**Change in volume per atom and distance to the site's neighbours of lead-doped crystals that contain oxygen**

The table below gathers 7 lead-doped crystals that contain oxygen and gives their change in volume per atom and distance to the site's neighbours, all calculated with PET-MAD-S 1.6+D3(BJ) in UPET 0.3.1.

```
crystal     crystal structure                      defect  change in volume (%)  mean distance to neighbours (Å)
AlAgO2               P6_3/mmc  Pb-doped, cell of 32 atoms                  6.22                           2.1254
Na2Al3AgO6               C2/m  Pb-doped, cell of 48 atoms                  4.20                           2.1652
CuAuO                    Cmme  Pb-doped, cell of 24 atoms                  2.92                           2.3937
Ba2TiSnO6               Fm-3m  Pb-doped, cell of 40 atoms                  1.49                           2.1451
Sr2HfSnO6                I4/m  Pb-doped, cell of 40 atoms                  1.34                           2.1263
YNbO4                    P2/c  Pb-doped, cell of 24 atoms                  1.06                           2.3947
SrZrO3                   Pnma  Pb-doped, cell of 40 atoms                  0.26                           2.7732
```

At one end of the range stands Pb-doped SrZrO3, whose distance to the site's neighbours of 2.7732 Å is the largest here. At the other end is Pb-doped AlAgO2, with 2.1254 Å. Broadly speaking, a larger distance to the site's neighbours goes hand in hand with a smaller change in volume per atom in this table. Pb-doped Na2Al3AgO6 and Pb-doped Sr2HfSnO6 go against the tendency: Pb-doped Na2Al3AgO6 has the larger distance to the site's neighbours of the two (2.1652 Å against 2.1263 Å), while its change in volume per atom is larger (4.20 % against 1.34 %).